Calculated band gaps of crystals of space group C2/m that contain oxygen

Here we collect the band gaps of 9 crystals of space group C2/m that contain oxygen. The values come from calculations with PW91, run in SIESTA 5.4.2. A separate relaxation with PBEsol gave the crystal structures used here. The mean atomic mass is set by the formula of each crystal. The calculations do not affect it.

```
crystal    band gap (eV)  mean atomic mass (u)
TiO2                 2.8                 26.62
MgZnO2               2.3                 30.42
V2Zn2O7              2.0                 31.33
In2Si2O7             2.9                 36.16
CuCrO2               1.4                 36.88
Ga2O3                2.2                 37.49
In2O3                0.8                 55.53
Ba2LaNbO6            3.1                 60.25
Ba2LaTaO6            3.6                 69.05
```

In this table, the band gap of Ba2LaTaO6 is the largest, at 3.6 eV. That of In2O3 is the smallest, at 0.8 eV. Knowing the mean atomic mass of a crystal here says little about its band gap. In2Si2O7 and CuCrO2 have nearly the same mean atomic mass, 36.16 u and 36.88 u. Their band gap differs clearly: 2.9 eV against 1.4 eV.